Calculated values of density of states near the Fermi level, lattice parameter a and density for 12 crystals of space group P3m1 that contain carbon follow. Method: LAK. Program: VASP. The column of mean atomic mass comes from the chemical formula alone.

```
crystal,DOS within 0.2 eV of the Fermi level (states/eV per atom),a (Å),density (g/cm³),mean atomic mass (u)
AlWCO,0.430,3.0180,8.35,59.7
NbWCN,0.438,3.0805,11.36,75.7
TaWC,0.322,3.1075,15.62,125.6
HfMo2CN2,0.499,3.1078,10.28,68.4
AlWCN,0.232,3.1291,8.19,59.2
TiWSiC3,0.359,3.2005,6.63,49.3
HfSi2C3,0.138,3.2334,5.79,45.1
Zr2HfCN2,0.277,3.2822,8.88,66.8
Si2C,0.121,3.2841,2.87,22.7
Ta2NbSiC4,0.234,3.3216,8.17,66.4
Si3C,0.084,3.4539,2.65,24.1
AlWAsC,0.555,3.6440,7.54,74.4
```

Range of the lattice parameter a: from 3.0180 Å for AlWCO to 3.6440 Å for AlWAsC. A higher density mostly goes with a smaller lattice parameter a in this table. Ta2NbSiC4 runs against this: its density is higher than that of HfSi2C3 (8.17 g/cm³ against 5.79 g/cm³), yet its lattice parameter a is larger (3.3216 Å against 3.2334 Å).